# Summary of gap between filled and empty levels and maximum atomic spin moment across point defects in crystals that contain oxygen

The table below gives the gap between filled and empty levels and maximum atomic spin moment of 13 point defects in crystals that contain oxygen, all calculated with HSE06 in VASP 6.6.1. The crystal structures themselves come from an earlier relaxation with PBEsol.

```
crystal,crystal structure,defect,gap between filled and empty levels (eV),max. spin moment of an atom (μB)
GeSnO4,P-42_1m,25% V,3.10,1.001
BaZrO3,cubic perovskite,4.17% P,1.42,0.337
NiO2,–,"Ni vacancy, sheet, cell of 35 atoms",0.38,0.613
ScGa2InO6,P-3m1,"Zn-doped, cell of 30 atoms",0.97,0.327
BaTiO3,R3m,"Sr-doped, cell of 35 atoms",0.00,0.192
MgZnO2,P3m1,"Zn vacancy (site 1 of 2), cell of 31 atoms",0.51,0.475
MnMoO4,P2/c,"W-doped, cell of 24 atoms",1.64,4.430
LaSc3B4O12,R32,25% Ge,2.06,0.350
MgZn3O4,Pm,6.25% N,1.53,0.514
CsCuO,Cmcm,12.5% F,1.21,0.215
Al2CoO4,spinel,"Au-doped, cell of 28 atoms",0.00,2.691
NiO,R-3m,"Au-doped, cell of 28 atoms",0.00,1.651
YScNb2O8,P2,"Nb vacancy (4-fold site), cell of 23 atoms",0.26,0.938
```

The maximum atomic spin moment is largest for W-doped MnMoO4, at 4.430 μB, and smallest for Sr-doped BaTiO3, at 0.192 μB. There is no obvious link between the maximum atomic spin moment and the gap between filled and empty levels here.